For 9 crystals that contain rubidium, the band gaps were calculated with HSE06 in Quantum ESPRESSO. The results are given below. Before the present calculations, each structure was relaxed with r2SCAN. The mean atomic mass is not a calculated result but follows directly from the formula.

| crystal | structure | mean atomic mass (u) | band gap (eV) |
|---|---|---|---|
| RbClO3 | R3m | 33.78 | 6.994 |
| Rb2NaScF6 | Fm-3m | 35.29 | 9.313 |
| Rb2KScF6 | I4/m | 36.90 | 8.773 |
| RbBrO3 | R3m | 42.67 | 5.402 |
| CsRbPdCl6 | F-43m | 59.72 | 2.440 |
| CsRbPdBr3Cl3 | C2 | 74.54 | 1.534 |
| Rb2PtI6 | Fm-3m | 125.27 | 1.098 |
| CsRbPtI6 | F-43m | 130.54 | 1.181 |
| RbAu | CsCl type | 141.22 | 0.449 |

- Of the crystals in the table, Rb2NaScF6 has the largest band gap, at 9.313 eV, and RbAu has the smallest band gap, at 0.449 eV.
- In general, a larger band gap goes with a lower mean atomic mass in this table.
- Compare Rb2NaScF6 and RbClO3: the band gap is 9.313 eV for Rb2NaScF6 and 6.994 eV for RbClO3, so Rb2NaScF6 has the larger band gap. Its mean atomic mass is nevertheless higher, at 35.29 u against 33.78 u.
- Averaged over the 3 crystals that contain caesium, the band gap is 1.718 eV. For the rest of the table the mean is 5.338 eV.